This table gives calculated values of the electron affinity, mean nearest-neighbour distance, net spin moment per atom and ionisation energy for 9 films that contain oxygen. All values come from PBEsol calculations run in the unnamed plane-wave code.

| crystal | crystal structure | film | electron affinity (eV) | mean nearest-neighbour distance (Å) | net moment per atom (μB) | ionisation energy (eV) |
|---|---|---|---|---|---|---|
| Gd2O3(11-20) | – | 7 Å, Gd at the surface | 1.725 | 2.19 | 2.800 | 4.051 |
| Ba2FeBiO6(110) | Fm-3m | 5.8 Å | 4.156 | 1.99 | 0.300 | 5.011 |
| GdGaO3(11-20) | – | 7 Å, Ga at the surface | 4.863 | 1.92 | 1.400 | 6.431 |
| Ca2Ti2MnO8(110) | C2/m | 5.2 Å | 3.696 | 1.90 | 0.231 | 5.339 |
| NiWO4(110) | P2/c | 10.6 Å | 6.862 | 1.87 | 0.333 | 7.155 |
| Ba2CuP2Se2O6(001) | – | 13 Å, Se at the surface | 5.891 | 1.85 | 0.077 | 5.914 |
| MgVO3(110) | Cmcm | 18.6 Å | 3.451 | 1.80 | 0.200 | 3.873 |
| Mn2As2O7(110) | C2/m | 15.7 Å | 4.693 | 1.77 | 0.909 | 5.114 |
| V2CuO6(100) | P-1 | 13.8 Å | 6.260 | 1.72 | 0.111 | 6.720 |

The electron affinity ranges from 1.725 eV for Gd2O3(11-20) to 6.862 eV for NiWO4(110). On the whole, the ionisation energy rises with the electron affinity: where the electron affinity is larger, the ionisation energy is mostly higher too. Not every pair fits. Take Ba2FeBiO6(110) (electron affinity 4.156 eV, ionisation energy 5.011 eV) and Ca2Ti2MnO8(110) (electron affinity 3.696 eV, ionisation energy 5.339 eV): Ba2FeBiO6(110) has the larger electron affinity, yet its ionisation energy is lower.